Calculated densities are given here for 17 crystals that contain scandium. The method is SevenNet-l3i5, and the program is SevenNet 0.13.0. Mean atomic masses come from the chemical formula alone.

| crystal | mean atomic mass (u) | density (g/cm³) |
|---|---|---|
| LaYSc2O6 (I-42m) | 41.4 | 5.267 |
| Sc2TeO2 (I4/mmm) | 49.9 | 4.830 |
| ScAl2BiO6 (R3) | 40.4 | 6.278 |
| ScAl2GaO6 (R3) | 26.5 | 4.513 |
| ScBiO3 (Cm) | 60.4 | 6.978 |
| MgSc2NbO6 (R32) | 30.3 | 4.120 |
| MgSc6HfO12 (C2) | 33.2 | 3.873 |
| ScHfSiGe (Pmn2_1) | 81.0 | 7.340 |
| Ba2ScTiO6 (Fm-3m) | 46.3 | 5.498 |
| LaSc2BiO6 (P3m1) | 53.4 | 6.351 |
| Sc2Zn2AlInO8 (Cm) | 35.0 | 4.722 |
| ScAlN2 (Pmm2) | 25.0 | 4.114 |
| Sc2RuBiO6 (R3) | 49.6 | 6.420 |
| ScAgSO (I-4m2) | 50.2 | 5.145 |
| ScAlN2O8 (C2) | 19.0 | 2.723 |
| La2ScAlO6 (C2/m) | 44.6 | 5.997 |
| ScAl2GaN4 (P-42m) | 28.1 | 3.922 |

Of the crystals in the table, ScHfSiGe has the highest density, at 7.340 g/cm³. The lowest density belongs to ScAlN2O8, at 2.723 g/cm³. Crystals with a higher mean atomic mass mostly have a higher density as well. The rule has exceptions.

One exception is Sc2TeO2. Its mean atomic mass of 49.9 u exceeds the 40.4 u of ScAl2BiO6. Its density, 4.830 g/cm³, is nevertheless lower than the 6.278 g/cm³ of ScAl2BiO6. Sc2TeO2 is less dense than ScAl2BiO6 despite its heavier atoms. The reason is the volume per atom. It is 17.2 Å³ for Sc2TeO2 and 10.7 Å³ for ScAl2BiO6. Density equals the mean atomic mass divided by this volume. A calculated crystal need not be one that can be made. Several of these exist only on paper.